The table below lists the substitution energy, distance to the site's neighbours, maximum gap near the Fermi level and change in volume per atom of 14 zinc-doped crystals, all calculated with PBEsol in VASP 6.6.1.

<table>
<tr><th>crystal</th><th>crystal structure</th><th>defect</th><th>substitution energy (eV)</th><th>mean distance to neighbours (Å)</th><th>max. gap near the Fermi level (eV)</th><th>change in volume (%)</th></tr>
<tr><td>Al3Ga2P5</td><td>Imm2</td><td>Zn-doped, cell of 30 atoms</td><td>1.1</td><td>2.3475</td><td>1.37</td><td>−0.254</td></tr>
<tr><td>GaAlAs2</td><td>P3m1</td><td>Zn-doped, cell of 36 atoms</td><td>0.8</td><td>2.4399</td><td>0.79</td><td>−0.234</td></tr>
<tr><td>AlGaO3</td><td>R-3</td><td>Zn-doped, cell of 40 atoms</td><td>3.1</td><td>2.0713</td><td>3.84</td><td>0.484</td></tr>
<tr><td>Ga4In2As5P</td><td>Pmm2</td><td>Zn-doped, cell of 24 atoms</td><td>0.7</td><td>2.4129</td><td>0.22</td><td>−0.408</td></tr>
<tr><td>BSb</td><td>zinc blende</td><td>Zn-doped, cell of 54 atoms</td><td>0.7</td><td>2.4423</td><td>0.48</td><td>1.665</td></tr>
<tr><td>Ga2InP3</td><td>P3m1</td><td>Zn-doped, cell of 24 atoms</td><td>0.8</td><td>2.3625</td><td>1.05</td><td>−0.497</td></tr>
<tr><td>KMgF3</td><td>cubic perovskite</td><td>Zn-doped, cell of 35 atoms</td><td>3.8</td><td>2.0309</td><td>6.30</td><td>0.787</td></tr>
<tr><td>ScInO3</td><td>R3c</td><td>Zn-doped, cell of 40 atoms</td><td>2.5</td><td>2.1406</td><td>2.81</td><td>−0.932</td></tr>
<tr><td>Ga2HgTe4</td><td>I-4</td><td>Zn-doped, cell of 35 atoms</td><td>0.5</td><td>2.6217</td><td>0.73</td><td>−0.876</td></tr>
<tr><td>AlN</td><td>zinc blende</td><td>Zn-doped, cell of 54 atoms</td><td>4.5</td><td>2.0012</td><td>2.87</td><td>0.506</td></tr>
<tr><td>LiAg3O2</td><td>Ibam</td><td>Zn-doped, cell of 24 atoms</td><td>1.8</td><td>2.0093</td><td>0.37</td><td>2.408</td></tr>
<tr><td>AlGa2As2P</td><td>I-4m2</td><td>Zn-doped, cell of 30 atoms</td><td>1.1</td><td>2.4159</td><td>1.20</td><td>−0.315</td></tr>
<tr><td>TaAlO4</td><td>Cmmm</td><td>Zn-doped, cell of 24 atoms</td><td>5.7</td><td>2.0640</td><td>2.08</td><td>2.377</td></tr>
<tr><td>MgRh2O4</td><td>spinel</td><td>Zn-doped, cell of 28 atoms</td><td>2.4</td><td>2.0013</td><td>0.78</td><td>−0.223</td></tr>
</table>

Zn-doped Ga2HgTe4 has the largest distance to the site's neighbours in the table at 2.6217 Å, while Zn-doped AlN has the smallest at 2.0012 Å. There is a general tendency for the distance to the site's neighbours to be smaller where the substitution energy is higher, with some exceptions. One pair that goes against the trend is Zn-doped AlGaO3 and Zn-doped LiAg3O2. The substitution energy is 3.1 eV for Zn-doped AlGaO3 and 1.8 eV for Zn-doped LiAg3O2, while the distance to the site's neighbours is 2.0713 Å and 2.0093 Å, so the distance to the site's neighbours of Zn-doped AlGaO3 is larger despite its higher substitution energy. For the 5 crystals that contain oxygen, the mean distance to the site's neighbours is 2.0573 Å. The rest of the table averages 2.3416 Å.